For this exercise we took 6 crystals with the cubic perovskite structure that contain hydrogen and calculated their band gap and mean nearest-neighbour distance with LDA, using Quantum ESPRESSO. The results are in the table. It is common for LDA to give band gaps smaller than those found by measurement.

```
crystal  band gap (eV)  mean nearest-neighbour distance (Å)
LiSrH3             1.5                               2.0021
RbMgH3             2.1                               2.1701
RbZnH3             0.0                               2.0759
CsSrH3             2.3                               2.5558
BaLiH3             2.0                               2.1115
LiPbH3             0.0                               1.9976
```

As a rule, a larger band gap went along with a larger mean nearest-neighbour distance in this table. The rule was a tendency, and it had exceptions. The trend breaks for LiSrH3 and RbZnH3. Although the band gap of LiSrH3 is larger (1.5 eV, compared with 0.0 eV for RbZnH3), the mean nearest-neighbour distance of LiSrH3 is smaller (2.0021 Å, compared with 2.0759 Å).